### Density of states near the Fermi level, mean nearest-neighbour distance and work function of films that contain boron

For 7 films that contain boron, the density of states near the Fermi level, mean nearest-neighbour distance and work function were calculated with PBEsol using the unnamed code, and the results are collected in the table below.

| crystal | crystal structure | film | DOS within 0.2 eV of the Fermi level (states/eV per atom) | mean nearest-neighbour distance (Å) | work function (eV) |
|---|---|---|---|---|---|
| Pt4B(0001) | R-3m | 10.5 Å | 0.72 | 2.2748 | 5.5 |
| UReB4(010) | Cmmm | 13.9 Å | 0.69 | 1.9766 | 3.2 |
| ThPt2B2C(100) | I4/mmm | 5.7 Å | 0.59 | 1.9060 | 4.4 |
| RuB2(100) | Pmmn | 10.0 Å | 0.28 | 1.8960 | 5.1 |
| Ir2Ru5B14(100) | – | 10 Å, Ir at the surface | 0.27 | 1.8956 | 5.3 |
| Co2Ru5B14(100) | – | 10 Å, Co at the surface | 0.31 | 1.8749 | 5.1 |
| Fe2Ru5B14(100) | – | 10 Å, Fe at the surface | 0.39 | 1.8720 | 5.1 |

There is a general tendency for the density of states near the Fermi level to rise with the mean nearest-neighbour distance: a larger mean nearest-neighbour distance mostly goes with a higher density of states near the Fermi level. The trend does not hold everywhere. Compare RuB2(100) and Fe2Ru5B14(100), with a mean nearest-neighbour distance of 1.8960 Å and 1.8720 Å respectively. Although RuB2(100) has the larger mean nearest-neighbour distance, its density of states near the Fermi level of 0.28 states/eV per atom is lower than the 0.39 states/eV per atom found for Fe2Ru5B14(100). Compare ThPt2B2C(100) and RuB2(100). Their mean nearest-neighbour distances are close, 1.9060 Å and 1.8960 Å, yet their densities of states near the Fermi level are not: 0.59 states/eV per atom for ThPt2B2C(100) against 0.28 states/eV per atom for RuB2(100).